In this table, 16 films that contain gallium appear with their ionisation energy, electron affinity and band gap. None of the numbers were measured. All were calculated with PBE in GPAW 26.7.0.

| crystal | crystal structure | film | ionisation energy (eV) | electron affinity (eV) | band gap (eV) |
|---|---|---|---|---|---|
| GaInP2(11-20) | R3m | 4.1 Å | 5.5 | 3.485 | 2.0 |
| Al3GaAs3P(010) | Cm | 4.0 Å | 5.5 | 3.523 | 2.0 |
| GaInAsN(11-20) | P3m1 | 3.7 Å | 5.0 | 3.539 | 1.5 |
| GaInSb2(11-20) | P3m1 | 4.5 Å | 5.1 | 3.710 | 1.4 |
| AlGaSbP(11-20) | – | 8 Å, Sb at the surface | 4.9 | 3.717 | 1.2 |
| GaN(10-10) | wurtzite | 5.6 Å | 5.8 | 3.887 | 1.9 |
| Ga4TeSe5(010) | – | 12 Å, Te at the surface | 5.2 | 4.052 | 1.2 |
| GaInSbAs(100) | Pmm2 | 10.9 Å | 4.6 | 4.123 | 0.4 |
| Ga2Se3(010) | – | 12 Å, Se at the surface | 5.4 | 4.153 | 1.3 |
| GaCuS2(11-20) | P3m1 | 5.7 Å | 5.0 | 4.174 | 0.8 |
| GaInAs2(11-20) | R3m | 10.6 Å | 4.9 | 4.178 | 0.7 |
| Ga4Se5S(010) | – | 12 Å, S at the surface | 5.5 | 4.226 | 1.3 |
| GaAlAs2(11-20) | R3m | 10.1 Å | 5.1 | 4.300 | 0.8 |
| Ga2S3(010) | Cc | 9.8 Å | 6.2 | 4.432 | 1.8 |
| AlGa2As3(100) | Imm2 | 6.1 Å | 5.1 | 4.780 | 0.4 |
| Al2GaSbAs2(11-20) | P3m1 | 6.3 Å | 5.1 | 4.862 | 0.2 |

As a tendency, band gap drops as electron affinity grows. Entries with a larger electron affinity generally show a smaller band gap. Against this tendency, Ga2S3(010) has a larger electron affinity than GaInSbAs(100) (4.432 eV against 4.123 eV) but a larger band gap (1.8 eV against 0.4 eV).